Crystals of space group P4/mmm: calculated Fermi velocity and density of states near the Fermi level

I calculated the Fermi velocity and density of states near the Fermi level of 13 crystals of space group P4/mmm with revPBE in FLEUR and list the results in the table below. The structures used here had been relaxed beforehand with PBE, a different method. The column of mean atomic masses reflects only the composition given by each formula, not the calculations.

| crystal | mean Fermi velocity (×10⁵ m/s) | mean atomic mass (u) | DOS within 0.2 eV of the Fermi level (states/eV per atom) |
|---|---|---|---|
| RhRe | 5.0 | 144.56 | 0.949 |
| FeNiIr2 | 3.2 | 124.74 | 1.217 |
| Mn2PdPt | 6.1 | 102.84 | 0.517 |
| TiTaCo2 | 2.7 | 86.67 | 0.855 |
| Mn2PdRh | 3.8 | 79.80 | 0.540 |
| CuMo | 5.5 | 79.75 | 0.724 |
| NbCu | 5.3 | 78.23 | 0.860 |
| Mn2CoPd | 3.7 | 68.81 | 0.464 |
| CaCuSe2 | 6.8 | 65.39 | 0.314 |
| TiTaCN | 7.8 | 63.71 | 0.354 |
| CaCuS2 | 6.8 | 41.94 | 0.272 |
| TiAl | 3.7 | 37.42 | 0.908 |
| CaCuO2 | 6.6 | 33.91 | 0.181 |

The density of states near the Fermi level ranges from 0.181 states/eV per atom for CaCuO2 to 1.217 states/eV per atom for FeNiIr2. Across the table, the Fermi velocity and the density of states near the Fermi level broadly move in opposite directions. An exception: NbCu has a higher Fermi velocity than Mn2CoPd (5.3 ×10⁵ m/s against 3.7 ×10⁵ m/s), yet its density of states near the Fermi level of 0.860 states/eV per atom is higher than the 0.464 states/eV per atom of Mn2CoPd. RhRe and TiTaCo2 form a further counterexample. Here RhRe has the higher Fermi velocity, 5.0 ×10⁵ m/s compared with 2.7 ×10⁵ m/s for TiTaCo2, whereas its density of states near the Fermi level, 0.949 states/eV per atom, is higher than the 0.855 states/eV per atom found for TiTaCo2. The 3 crystals that contain calcium have a mean density of states near the Fermi level of 0.256 states/eV per atom, against 0.739 states/eV per atom for the rest.